## How point defects in crystals that contain oxygen compare in maximum atomic spin moment and gap between filled and empty levels

Calculations with PBE in CP2K supply the maximum atomic spin moment and gap between filled and empty levels of 9 point defects in crystals that contain oxygen, which the following table sets side by side.

| crystal | crystal structure | defect | max. spin moment of an atom (μB) | gap between filled and empty levels (eV) |
|---|---|---|---|---|
| MnO | R-3m | O interstitial, +4.5% biaxial strain in the (0001) plane, cell of 33 atoms | 4.67 | 0.59 |
| BaTiO3 | Amm2 | Fe-doped, cell of 30 atoms | 3.18 | 0.80 |
| LaYO3 | Cm | 5.56% N | 0.78 | 0.85 |
| NbVO5 | Cc | 5% N | 0.77 | 0.59 |
| YTaO4 | P2/c | 12.5% N | 0.69 | 0.23 |
| MgZnO2 | P3m1 | Zn vacancy (site 2 of 2), cell of 31 atoms | 0.46 | 0.02 |
| TiO2 | P3_121 | Ti vacancy, cell of 26 atoms | 0.46 | 0.43 |
| Al3GaO6 | R3 | Hg-doped, cell of 40 atoms | 0.13 | 0.00 |
| ZnRh2O4 | spinel | Rh vacancy, cell of 55 atoms | 0.11 | 0.02 |

Crystals with a larger gap between filled and empty levels mostly have a larger maximum atomic spin moment as well. With a gap between filled and empty levels of 0.85 eV, LaYO3 with 5.56% N outranks the O interstitial in MnO at 0.59 eV. Its maximum atomic spin moment, however, comes out smaller: 0.78 μB for LaYO3 with 5.56% N against 4.67 μB for the O interstitial in MnO.